The table lists the calculated mean nearest-neighbour distance and band gap of 12 films that contain indium, obtained at the r2SCAN level with the unnamed code.

```
crystal            crystal structure                     film  mean nearest-neighbour distance (Å)  band gap (eV)
Ti2In5(100)                   P4/mbm                    5.0 Å                               2.8636            0.0
Al3In2(111)                        –  12 Å, In at the surface                               2.8339            0.0
In8Cu3Ag3Pd4(100)                  –  10 Å, Pd at the surface                               2.5975            0.0
Al2In2CoAu(11-20)               R-3m                    4.2 Å                               2.5213            0.0
InSn(10-10)                NiAs type                    4.0 Å                               2.9883            0.0
Hf5In4Sn6(0001)                    –  13 Å, In at the surface                               2.9597            0.0
In2AgAsSe2(100)                I-4m2                   10.7 Å                               2.5997            0.0
InN(10-10)                  wurtzite                    9.2 Å                               2.0962            0.5
Al2GaInN4(100)                   I-4                    9.0 Å                               1.8711            0.7
In6SbAs2P3(10-10)               P31m                    6.5 Å                               2.5695            1.2
ScAlIn2N4(010)                    Cm                    6.8 Å                               1.9544            1.7
In2O3(0001)                     R-3c                    7.3 Å                               2.0627            2.1
```

No crystal in the table exceeded the mean nearest-neighbour distance of InSn(10-10), which came to 2.9883 Å, and none fell below the 1.8711 Å of Al2GaInN4(100). Where the band gap was larger, the mean nearest-neighbour distance was usually smaller. A counterexample came from In6SbAs2P3(10-10) and InN(10-10): with 1.2 eV the band gap of In6SbAs2P3(10-10) was larger than the 0.5 eV of InN(10-10), but its mean nearest-neighbour distance of 2.5695 Å was larger than 2.0962 Å.